We run PBEsol calculations in the unnamed plane-wave code on 6 crystals of space group C2/m that contain nickel and collect their mean nearest-neighbour distance, maximum atomic spin moment, Fermi velocity and formation energy in the table below.

<table>
<tr><th>crystal</th><th>mean nearest-neighbour distance (Å)</th><th>max. spin moment of an atom (μB)</th><th>mean Fermi velocity (×10⁵ m/s)</th><th>formation energy (eV/atom)</th></tr>
<tr><td>CoNi2Pt</td><td>2.492</td><td>1.7</td><td>2.61</td><td>-0.03</td></tr>
<tr><td>FeNi</td><td>2.463</td><td>2.5</td><td>2.65</td><td>0.01</td></tr>
<tr><td>NiPd</td><td>2.510</td><td>0.8</td><td>2.40</td><td>0.04</td></tr>
<tr><td>CoNi2Rh</td><td>2.484</td><td>1.7</td><td>2.90</td><td>0.05</td></tr>
<tr><td>CoNi2Pd</td><td>2.477</td><td>1.8</td><td>2.67</td><td>0.06</td></tr>
<tr><td>CoNi2Ru</td><td>2.489</td><td>1.3</td><td>2.39</td><td>0.13</td></tr>
</table>

When the mean nearest-neighbour distance goes up, the maximum atomic spin moment mostly goes down. One exception shows up with CoNi2Pt and CoNi2Ru: CoNi2Pt has the larger mean nearest-neighbour distance (2.492 Å against 2.489 Å), and still its maximum atomic spin moment is larger, 1.7 μB against 1.3 μB. NiPd has the largest mean nearest-neighbour distance in the table, 2.510 Å, and FeNi has the smallest, 2.463 Å.